We calculated the minimum direct gaps of 11 crystals that contain magnesium with revTPSS, using VASP 6.6.1, and the results are listed below. We did not relax the structures with the same method. They had already been relaxed with r2SCAN. Unlike the other columns, the mean atomic mass is taken from the formula and not from the calculations.

```json
[
  {"crystal": "MgSnTeSe (Ima2)", "minimum direct gap (eV)": 0.4, "mean atomic mass (u)": 87.40},
  {"crystal": "BaMg2Sb2 (I4/mmm)", "minimum direct gap (eV)": 0.8, "mean atomic mass (u)": 85.89},
  {"crystal": "Mg3SiGe2N6 (C2/m)", "minimum direct gap (eV)": 3.1, "mean atomic mass (u)": 27.53},
  {"crystal": "MgZnSn4O10 (Amm2)", "minimum direct gap (eV)": 1.7, "mean atomic mass (u)": 45.28},
  {"crystal": "MgVAsO6 (Cm)", "minimum direct gap (eV)": 2.4, "mean atomic mass (u)": 27.35},
  {"crystal": "MgCd2Te2Se (P3m1)", "minimum direct gap (eV)": 1.1, "mean atomic mass (u)": 97.22},
  {"crystal": "SrMgS2 (P4/mmm)", "minimum direct gap (eV)": 1.8, "mean atomic mass (u)": 44.01},
  {"crystal": "MgZn5O6 (C222)", "minimum direct gap (eV)": 1.0, "mean atomic mass (u)": 37.27},
  {"crystal": "MgTi2O5 (Cmcm)", "minimum direct gap (eV)": 3.0, "mean atomic mass (u)": 25.00},
  {"crystal": "MgZnO2 (R3m)", "minimum direct gap (eV)": 1.6, "mean atomic mass (u)": 30.42},
  {"crystal": "Mg2TeSe (I-42d)", "minimum direct gap (eV)": 2.6, "mean atomic mass (u)": 63.80}
]
```

On the whole, a higher mean atomic mass goes with a smaller minimum direct gap in this table. Expect some exceptions. Compare Mg2TeSe with MgZnO2: Mg2TeSe has a higher mean atomic mass (63.80 u versus 30.42 u), and still its minimum direct gap of 2.6 eV is larger than the 1.6 eV of MgZnO2. Among these crystals, Mg3SiGe2N6 has the largest minimum direct gap (3.1 eV) and MgSnTeSe the smallest (0.4 eV).